For 11 crystals of space group C2/m, the volume per atom, Debye temperature and Young's modulus were calculated with PET-MAD-S 1.6 using UPET, and the values are given below.

| crystal | volume per atom (Å³) | elastic Debye temperature (K) | Young's modulus (GPa) |
|---|---|---|---|
| Hg3Os4Si3 | 17.2 | 224.08 | 113.2 |
| Y2ScInN4 | 13.3 | 574.99 | 259.8 |
| ZrTaN2 | 11.3 | 592.53 | 432.5 |
| Zr2TiSnS8 | 23.0 | 320.75 | 69.3 |
| Zr4TiC5 | 12.6 | 714.12 | 382.3 |
| K5Br2Cl3 | 33.0 | 219.01 | 26.1 |
| Cd8Se5S3 | 21.9 | 262.93 | 83.9 |
| Zr5SiN6 | 11.5 | 644.60 | 330.4 |
| SnBiSbTe4 | 32.4 | 138.98 | 33.4 |
| Sr3PbF8 | 16.5 | 329.22 | 86.5 |
| W3Si4Ge2 | 13.9 | 523.41 | 372.3 |

Where the Young's modulus is higher, the volume per atom is mostly smaller. An exception is found in Hg3Os4Si3 and Sr3PbF8: the Young's modulus of Hg3Os4Si3 is higher (113.2 GPa against 86.5 GPa), yet its volume per atom is larger (17.2 Å³ against 16.5 Å³).